The following table covers 13 crystals of space group P-4m2. It shows their calculated volume per atom and formation energy, obtained with SevenNet-l3i5 in SevenNet.

```
crystal     volume per atom (Å³)  formation energy (eV/atom)
ZrGeO4                     11.16                       -2.22
Gd2MnFeSi2                 18.29                       -0.60
TiAlP2                     21.65                       -0.60
Al2AsP                     22.01                       -0.57
TiAlAs2                    24.32                       -0.40
Mg3Cu8Pd                   13.96                       -0.16
InAlSb2                    33.21                       -0.14
Ga4BiN3                    15.79                       -0.13
CdGeP2                     23.13                       -0.07
Fe2Co3Ni3                  11.01                       -0.05
TiAlSb2                    30.95                       -0.03
TaSiC2                     12.39                       -0.01
Au8Ge3Pb                   21.18                        0.09
```

Knowing the formation energy of a crystal here tells us little about its volume per atom. The two are not clearly related. Consider the series TiAlP2 21.65 Å³, TiAlAs2 24.32 Å³, TiAlSb2 30.95 Å³. Only one element changes, moving down a group, and the volume per atom increases every time. Of all the crystals here, InAlSb2 has the largest volume per atom, with 33.21 Å³. The smallest volume per atom is found for Fe2Co3Ni3, with 11.01 Å³.